Calculated maximum gap near the Fermi level, distance to the site's neighbours and change in volume per atom of silicon-doped crystals

The following table gives the maximum gap near the Fermi level, distance to the site's neighbours and change in volume per atom of 10 silicon-doped crystals, as calculated with PBEsol in VASP.

```
crystal   crystal structure                      defect  max. gap near the Fermi level (eV)  mean distance to neighbours (Å)  change in volume (%)
Al5InP6                C222  Si-doped, cell of 24 atoms                               0.905                           2.4696                 0.926
AlInAs2                P3m1  Si-doped, cell of 36 atoms                               0.305                           2.4527                 0.349
Al2SbAs              Pmn2_1  Si-doped, cell of 32 atoms                               0.742                           2.4357                -0.059
AlGa5Sb6               P3m1  Si-doped, cell of 36 atoms                               0.202                           2.4194                -1.596
GaAl3As4                 Cm  Si-doped, cell of 32 atoms                               1.196                           2.4007                -0.541
Al2GaP3                Imm2  Si-doped, cell of 30 atoms                               1.175                           2.4001                 0.745
AlP             zinc blende  Si-doped, cell of 32 atoms                               1.409                           2.2804                -1.111
GaAl3N4                  Cm  Si-doped, cell of 32 atoms                               3.533                           1.7850                -0.250
Ga3AlN4                  Pm  Si-doped, cell of 32 atoms                               2.479                           1.7813                 0.040
BPO4                    I-4  Si-doped, cell of 30 atoms                               6.950                           1.6209                 2.854
```

Within this set of crystals, the maximum gap near the Fermi level and the change in volume per atom showed no clear connection. A mean change in volume per atom of 0.854 % was found for the 4 crystals that contain phosphorus, and one of -0.343 % for the rest.